Calculated maximum atomic spin moment and maximum gap near the Fermi level for 7 point defects in crystals that contain oxygen follow. Method: r2SCAN+D3(BJ), program: VASP. These calculations start from structures relaxed with PBEsol.

\begin{tabular}{lrrrr}
\hline
crystal & crystal structure & defect & max. spin moment of an atom (μB) & max. gap near the Fermi level (eV) \\
\hline
KBe2BO3F2 & R32 & K vacancy, cell of 35 atoms & 0.12 & 7.16 \\
Li2O & R-3m & Cd-doped, +1.6\% biaxial strain in the (111) plane, cell of 24 atoms & 0.17 & 2.76 \\
CsInO2 & P6\_3/mmc & In vacancy, cell of 31 atoms & 0.42 & 2.41 \\
BaO2 & I4/mmm & Lu-doped, cell of 24 atoms & 0.48 & 1.84 \\
Al2GaInO6 & Cm & Al vacancy (4-fold site), cell of 29 atoms & 0.55 & 2.23 \\
Na3BiO4 & Cmmm & 25\% N, −0.8\% biaxial strain in the (001) plane & 0.60 & 1.73 \\
GeSn3O8 & Immm & N-doped, cell of 24 atoms & 0.62 & 1.54 \\
\hline
\end{tabular}

The table shows maximum gap near the Fermi level falling as maximum atomic spin moment rises. Crystals with a larger maximum atomic spin moment mostly have a smaller maximum gap near the Fermi level. The Al vacancy in Al2GaInO6 and Lu-doped BaO2 go against this tendency. The Al vacancy in Al2GaInO6 has the larger maximum atomic spin moment (0.55 μB against 0.48 μB), yet its maximum gap near the Fermi level is larger: 2.23 eV against 1.84 eV. Maximum gap near the Fermi level ranges from 1.54 eV for N-doped GeSn3O8 to 7.16 eV for the K vacancy in KBe2BO3F2.